# Minimum direct gaps for a set of crystals that contain sulfur

The table below gives the calculated minimum direct gaps of 6 crystals that contain sulfur, obtained with BLYP in Quantum ESPRESSO. Before the calculations, the structures were relaxed using r2SCAN. Unlike the other columns, the mean atomic mass comes straight from the formula rather than from the calculations.

```
crystal              mean atomic mass (u)  minimum direct gap (eV)
Li2S (antifluorite)                 15.31                     4.55
HfSiS4 (I4_1/amd)                   55.80                     1.91
Zn5TeSeS3 (Imm2)                    62.97                     1.13
CdPbS2 (P3m1)                       95.93                     1.88
HgPbS2 (P3m1)                      117.98                     0.77
SnPb4Se2S3 (I4mm)                  120.16                     0.22
```

The largest minimum direct gap belongs to Li2S (4.55 eV), the smallest minimum direct gap to SnPb4Se2S3 (0.22 eV). On the whole, the minimum direct gap is smaller where the mean atomic mass is higher.

One exception is CdPbS2, whose mean atomic mass of 95.93 u is higher than the 62.97 u of Zn5TeSeS3, whilst its minimum direct gap, 1.88 eV, is larger than 1.13 eV. Averaged over the 3 crystals that contain lead, the minimum direct gap is 0.96 eV. For the others it is 2.53 eV.